Effective electron mass, minimum direct gap and volume per atom for crystals of three elements

This table holds effective electron mass, minimum direct gap and volume per atom of 10 crystals of three elements. None of it is measured. I calculated everything with r2SCAN in VASP 6.6.1.

```
crystal,electron mass (mₑ),minimum direct gap (eV),volume per atom (Å³)
Zr3Si3N8 (C2),0.716,2.0,11.894
Al5InN6 (P3m1),0.430,1.9,11.200
TaNb3N4 (Cm),0.492,0.8,10.858
MgZn3O4 (Pmc2_1),0.253,1.8,11.853
Mg3Zn5Te8 (Pm),0.148,2.1,30.430
Ti2Bi2O7 (Fd-3m),1.042,3.1,12.544
Ca3Te2Se (P-6m2),0.512,2.9,30.735
AlPO4 (P3_121),0.509,6.6,12.932
CsZnCl3 (cubic perovskite),0.244,2.3,25.162
ZnSnO3 (I4/mcm),0.187,1.2,11.760
```

The volume per atom is largest for Ca3Te2Se, with 30.735 Å³, and smallest for TaNb3N4, with 10.858 Å³. A larger minimum direct gap tends to go with a larger volume per atom, though not in every case. One exception: Ti2Bi2O7 has a larger minimum direct gap than Mg3Zn5Te8, 3.1 eV against 2.1 eV, but its volume per atom is smaller, 12.544 Å³ against 30.430 Å³.